This table holds the calculated formation energy, net spin moment per atom and volume per atom of 8 crystals of space group P6_3/mmc. The calculations were done in VASP 6.6.1 at the PBE level. No calculation is involved in the mean atomic mass. It is fixed by the formula.

| crystal | mean atomic mass (u) | formation energy (eV/atom) | net moment per atom (μB) | volume per atom (Å³) |
|---|---|---|---|---|
| GdTlHg | 187.4 | -0.317 | 2.475 | 26.52 |
| GdAlCu | 82.6 | -0.360 | 2.452 | 20.41 |
| Hf3Ti6Fe4As | 80.1 | -0.305 | 0.148 | 16.20 |
| Lu2Ga3Co | 103.0 | -0.574 | 0.036 | 18.44 |
| Nb4Zn5Ni3 | 72.9 | -0.143 | 0.003 | 14.34 |
| Ba3Al2Fe3 | 79.2 | 0.164 | 0.000 | 26.61 |
| Ta3V3Ga5 | 94.9 | -0.122 | 0.000 | 16.21 |
| Ca3Mn3SiGe2 | 50.9 | -0.160 | 0.000 | 21.61 |

In most cases, the crystal with the larger net spin moment per atom has the lower formation energy. GdTlHg and Lu2Ga3Co go against this tendency. With a net spin moment per atom of 2.475 μB, GdTlHg is above Lu2Ga3Co (0.036 μB), while the formation energy of GdTlHg, -0.317 eV/atom, is higher than that of Lu2Ga3Co, -0.574 eV/atom.